For this exercise we took 15 crystals of three elements and calculated their minimum direct gaps with PBE, using PySCF. The results are in the table. The structures used here came from an earlier relaxation with PBEsol. Note for beginners: the mean atomic mass was obtained from the chemical formula alone, not from the calculations.

| crystal | structure | mean atomic mass (u) | minimum direct gap (eV) |
|---|---|---|---|
| ZrHfO4 | P-4m2 | 55.62 | 4.376 |
| Zr3HfO8 | P-42m | 48.35 | 4.226 |
| Zr3TiO8 | P-43m | 37.46 | 3.456 |
| LiNbO3 | Amm2 | 29.57 | 3.309 |
| ZrSnO3 | R3m | 51.59 | 2.776 |
| IrSbSe | Pca2_1 | 130.98 | 1.319 |
| CaCdO2 | P4/mmm | 46.12 | 1.309 |
| TiSiC2 | P6_3mc | 24.99 | 0.985 |
| Sr3ReH7 | P6_3/mmc | 41.47 | 0.980 |
| ScBiO3 | cubic perovskite | 60.39 | 0.938 |
| HfSiC2 | Cm | 57.65 | 0.909 |
| Sc5AlN6 | P31m | 27.98 | 0.692 |
| AlIn2As3 | Cc | 80.23 | 0.411 |
| HgZnTe2 | P-4m2 | 130.29 | 0.348 |
| KLiSe2 | P6_3/mmc | 51.00 | 0.248 |

The largest minimum direct gap in the table belonged to ZrHfO4, with 4.376 eV, and the smallest to KLiSe2, with 0.248 eV. In this set of crystals, the mean atomic mass told us little about the minimum direct gap. We saw no clear pattern between them. Averaged over the 4 crystals that contain zirconium, the minimum direct gap was 3.708 eV. Averaged over the others, it was 1.041 eV. With a mean atomic mass of 51.59 u, ZrSnO3 was almost level with KLiSe2 at 51.00 u. The minimum direct gap, however, was 2.776 eV for ZrSnO3 and 0.248 eV for KLiSe2.